Using VASP with r2SCAN+rVV10, band gap and lattice parameter a were computed for 10 crystals of space group P-3m1 that contain arsenic, and these values make up the table below.

| crystal | band gap (eV) | a (Å) |
|---|---|---|
| AlBAs2 | 0.0 | 3.2962 |
| Ti3AsO2 | 0.0 | 3.1989 |
| As4SeS | 0.0 | 3.6339 |
| PtAs2 | 0.0 | 3.6041 |
| BSbAs2 | 0.0 | 3.5861 |
| Ge2As2Te5 | 0.3 | 4.1149 |
| GeAs4Te6S | 0.4 | 4.0156 |
| Zr2As2S | 0.5 | 3.7771 |
| BaCd2As2 | 0.7 | 4.5284 |
| BaMg2As2 | 1.4 | 4.4667 |

Lattice parameter a and band gap tend to move together here, a larger lattice parameter a mostly coming with a larger band gap. Ge2As2Te5 runs against this trend. Its lattice parameter a is larger than that of Zr2As2S (4.1149 Å against 3.7771 Å), yet its band gap is smaller (0.3 eV against 0.5 eV). Of all entries, BaCd2As2 shows the largest lattice parameter a (4.5284 Å), while Ti3AsO2 shows the smallest (3.1989 Å).